### Formation energy and volume per atom of crystals of space group I-4

Below are 9 crystals of space group I-4 with their formation energy and volume per atom, each calculated with MACE-MPA-0 using MACE 0.3.16.

| crystal | formation energy (eV/atom) | volume per atom (Å³) |
|---|---|---|
| LiAgB2S4 | -0.53 | 15.5 |
| ZrGeSn2O8 | -2.14 | 11.3 |
| NaLiB2O4 | -2.38 | 8.2 |
| SrZrTiPbO6 | -2.92 | 13.5 |
| BaRuSnPbO6 | -1.66 | 13.8 |
| BaCaGe2H4O8 | -1.96 | 12.0 |
| AlInAg2Se4 | -0.54 | 27.2 |
| MnGa2S4 | -0.68 | 22.3 |
| TiZnCu2S4 | -0.75 | 19.4 |

LiAgB2S4 has the highest formation energy in the table (-0.53 eV/atom), and SrZrTiPbO6 has the lowest (-2.92 eV/atom). Volume per atom and formation energy mostly rise together here. Compare SrZrTiPbO6 and ZrGeSn2O8: the volume per atom is 13.5 Å³ against 11.3 Å³, the formation energy -2.92 eV/atom against -2.14 eV/atom, so SrZrTiPbO6 combines a larger volume per atom with a formation energy that is lower. Averaged over the 5 crystals that contain oxygen, the formation energy is -2.21 eV/atom. The remaining crystals average -0.62 eV/atom.